Crystals of space group C222: lattice parameter c, lattice parameter b and volume per atom

Calculated lattice parameter c, lattice parameter b and volume per atom for 10 crystals of space group C222 follow. Method: revTPSS, program: VASP.

| crystal | c (Å) | b (Å) | volume per atom (Å³) |
|---|---|---|---|
| ZrHfTi2Si4Ge4 | 4.9984 | 8.84 | 15.72 |
| Ge3SnO8 | 5.4337 | 9.43 | 11.58 |
| GeSn3O8 | 5.6210 | 9.98 | 13.11 |
| TiGe2O6 | 6.0646 | 9.75 | 17.76 |
| Ti2GeO6 | 6.2084 | 9.72 | 19.07 |
| Ti2VSi4Ge2 | 6.5076 | 8.13 | 13.71 |
| Ti2MoSi4Ge2 | 6.5174 | 8.18 | 13.95 |
| Ta2NbSi6 | 6.5643 | 8.25 | 14.32 |
| Ti2TaSi4Ge2 | 6.5891 | 8.23 | 14.33 |
| Ti2NbSi4Ge2 | 6.5971 | 8.24 | 14.37 |

- Within these crystals, lattice parameter b says little about volume per atom.
- At the top of the volume per atom range is Ti2GeO6 with 19.07 Å³. At the bottom is Ge3SnO8 with 11.58 Å³.
- In the series Ti2VSi4Ge2 13.71 Å³, Ti2NbSi4Ge2 14.37 Å³, Ti2TaSi4Ge2 14.33 Å³, volume per atom goes up at some steps and down at others.
- Averaged over the 7 crystals that contain titanium, volume per atom is 15.56 Å³. Over the remaining crystals it is 13.00 Å³.